Computed mean nearest-neighbour distance and density of crystals of space group C2/m

Calculations with CHGNet 0.3.0 in the chgnet package yield the mean nearest-neighbour distance and density for 10 crystals of space group C2/m. These values make up the table. The formula alone fixes the mean atomic mass listed in the table.

| crystal | mean nearest-neighbour distance (Å) | density (g/cm³) | mean atomic mass (u) |
|---|---|---|---|
| Al2O3 | 1.803 | 3.5 | 20.4 |
| ScAlN2 | 2.103 | 4.1 | 25.0 |
| Ti2VCN2 | 2.090 | 5.5 | 31.1 |
| Mn4ZnO8 | 1.988 | 4.4 | 31.8 |
| Ga2O3 | 1.885 | 5.7 | 37.5 |
| In2O3 | 2.120 | 6.7 | 55.5 |
| MnFe6 | 2.412 | 8.9 | 55.7 |
| Ni2Cu5 | 2.517 | 9.0 | 62.2 |
| Cu3AuSn4 | 2.642 | 8.8 | 107.8 |
| PtIr | 2.707 | 21.2 | 193.7 |

On the whole, the crystals with the higher mean atomic mass are also those with the larger mean nearest-neighbour distance. Compare Ga2O3 with ScAlN2. The mean atomic mass is 37.5 u for Ga2O3 and 25.0 u for ScAlN2. The mean nearest-neighbour distance, however, is 1.885 Å for Ga2O3 and 2.103 Å for ScAlN2, so it is smaller for Ga2O3. The mean nearest-neighbour distance climbs steadily in the series Al2O3 1.803 Å, Ga2O3 1.885 Å, In2O3 2.120 Å, in which one element descends its group.